Computed effective hole mass and band gap across crystals that contain sulfur

Here we present effective hole mass and band gap for 12 crystals that contain sulfur, all calculated with PBE in GPAW 26.7.0. We used structures previously relaxed at the rev-vdW-DF2 level.

```
crystal           hole mass (mₑ)  band gap (eV)
B2CS (P3m1)                  0.5           1.33
Ge2SeS (P2_1/m)              0.5           0.93
GeSnS2 (Pmc2_1)              0.7           0.89
Ge6Sn2Se5S3 (Pm)             0.3           0.76
Ge3SnSe2S2 (Pm)              0.4           0.76
WMo3Te5S3 (Pm)               2.1           0.74
Ge2Sn2Se3S (Pm)              0.3           0.58
Sn8TeSe5S2 (Pm)              0.3           0.55
Sn3Se5S (P3m1)               0.6           0.51
Sn2Pb2Se3S (Pm)              0.2           0.44
PtSnSe3S (C2/m)              0.3           0.33
MnNiP2S6 (C2)                0.8           0.31
```

No clear trend links the effective hole mass to the band gap within this table. At the two ends of the band gap range sit B2CS, with 1.33 eV, and MnNiP2S6, with 0.31 eV.